**Table of density and volume per atom for crystals of space group R-3m that contain sodium**

For 10 crystals of space group R-3m that contain sodium, density and volume per atom were computed with PBE, using the unnamed code, and are collected below. Mean atomic mass comes from the chemical formula, not from the calculations.

```
crystal     mean atomic mass (u)  density (g/cm³)  volume per atom (Å³)
NaH3                           7             0.97                  11.1
NaH2                           8             1.20                  11.6
NaBeH2                         9             1.14                  12.4
NaH                           12             1.40                  14.2
Na7N3                         20             0.89                  38.1
Na2BrF                        36             3.04                  19.8
RbNa2                         44             1.35                  54.0
Na2IF                         48             3.43                  23.2
Na2Hg2Se3                     98             5.71                  28.4
NaHf3NbBi3                   160            11.12                  23.9
```

Sorting by mean atomic mass roughly sorts by volume per atom as well, with a higher mean atomic mass usually meaning a larger volume per atom. Compared with Na7N3, Na2IF has a higher mean atomic mass, 48 u against 20 u, and nevertheless a smaller volume per atom, 23.2 Å³ against 38.1 Å³. Mean volume per atom: 12.3 Å³ for the 4 crystals that contain hydrogen, 31.2 Å³ for all others. Range of volume per atom: from 11.1 Å³ for NaH3 up to 54.0 Å³ for RbNa2.

PBE usually gives volumes slightly larger than measured, and so densities slightly too low.